Films that contain nickel compared by mean nearest-neighbour distance, net spin moment per atom and surface energy

Below are 10 films that contain nickel with their mean nearest-neighbour distance, net spin moment per atom and surface energy, all calculated with PBE using Quantum ESPRESSO 7.5.

```json
[
  {"crystal": "Fe3Co2Ni(110)", "crystal structure": "P4/mmm", "film": "6.1 Å", "mean nearest-neighbour distance (Å)": 2.410, "net moment per atom (μB)": 2.16, "surface energy (J/m²)": 2.1},
  {"crystal": "Co2NiIr(100)", "crystal structure": "P2_1/m", "film": "10.3 Å", "mean nearest-neighbour distance (Å)": 2.439, "net moment per atom (μB)": 1.20, "surface energy (J/m²)": 2.5},
  {"crystal": "MnGaNi2(100)", "crystal structure": "I4/mmm", "film": "3.8 Å", "mean nearest-neighbour distance (Å)": 2.443, "net moment per atom (μB)": 1.15, "surface energy (J/m²)": 1.7},
  {"crystal": "MnAlNi(11-20)", "crystal structure": "P6_3/mmc", "film": "6.2 Å", "mean nearest-neighbour distance (Å)": 2.444, "net moment per atom (μB)": 1.20, "surface energy (J/m²)": 1.9},
  {"crystal": "Fe4Ni(010)", "crystal structure": "Fmmm", "film": "6.0 Å", "mean nearest-neighbour distance (Å)": 2.450, "net moment per atom (μB)": 2.33, "surface energy (J/m²)": 2.3},
  {"crystal": "NiPd(11-20)", "crystal structure": "WC type", "film": "6.8 Å", "mean nearest-neighbour distance (Å)": 2.466, "net moment per atom (μB)": 0.54, "surface energy (J/m²)": 1.6},
  {"crystal": "MnNi2Ge(110)", "crystal structure": "Heusler", "film": "8.2 Å", "mean nearest-neighbour distance (Å)": 2.471, "net moment per atom (μB)": 1.09, "surface energy (J/m²)": 1.3},
  {"crystal": "Fe2CoNi(100)", "crystal structure": "I4/mmm", "film": "7.3 Å", "mean nearest-neighbour distance (Å)": 2.478, "net moment per atom (μB)": 2.01, "surface energy (J/m²)": 2.4},
  {"crystal": "MnNi(110)", "crystal structure": "CsCl type", "film": "6.2 Å", "mean nearest-neighbour distance (Å)": 2.480, "net moment per atom (μB)": 2.22, "surface energy (J/m²)": 1.8},
  {"crystal": "Ni2Au(100)", "crystal structure": "C2/m", "film": "19.6 Å", "mean nearest-neighbour distance (Å)": 2.555, "net moment per atom (μB)": 0.39, "surface energy (J/m²)": 0.9}
]
```

At 2.5 J/m², the surface energy of Co2NiIr(100) is the highest. At 0.9 J/m², that of Ni2Au(100) is the lowest. Crystals with a higher surface energy mostly have a larger net spin moment per atom. The tendency does not hold for Co2NiIr(100) against MnNi(110). With a surface energy of 2.5 J/m² against 1.8 J/m², Co2NiIr(100) still has a net spin moment per atom of 1.20 μB, which is smaller than the 2.22 μB of MnNi(110). The 3 crystals that contain cobalt have a mean surface energy of 2.3 J/m², the others one of 1.6 J/m².